Calculated density and volume per atom of crystals of space group C2

Consider the following 8 crystals of space group C2. Their density and volume per atom were calculated using MACE at the MACE-MPA-0 level, and the results are given in the table. The mean atomic mass is not a result of the calculations. It follows directly from the chemical formula.

```
crystal        mean atomic mass (u)  density (g/cm³)  volume per atom (Å³)
SnSeS                          76.6            4.087                31.112
BaLaBiCl8                      69.9            4.282                27.100
SiS2                           30.7            1.903                26.818
KInP2S7                        40.0            2.509                26.486
Si9Ge5                         44.0            3.423                21.344
ZrHf2Si2SnO12                  45.3            3.653                20.585
K6TaNbO16                      31.9            3.226                16.395
NaInH2O2                       28.6            3.586                13.262
```

At one end of the range of volumes per atom stands SnSeS, with 31.112 Å³. At the other end is NaInH2O2, with 13.262 Å³. As a general tendency, where the mean atomic mass is higher, the volume per atom is larger too. Compare ZrHf2Si2SnO12 with SiS2. The mean atomic mass of ZrHf2Si2SnO12 is higher (45.3 u against 30.7 u), while its volume per atom is smaller (20.585 Å³ against 26.818 Å³). Of the crystals listed, 3 contain oxygen. Their mean volume per atom is 16.747 Å³, against 26.572 Å³ for the others.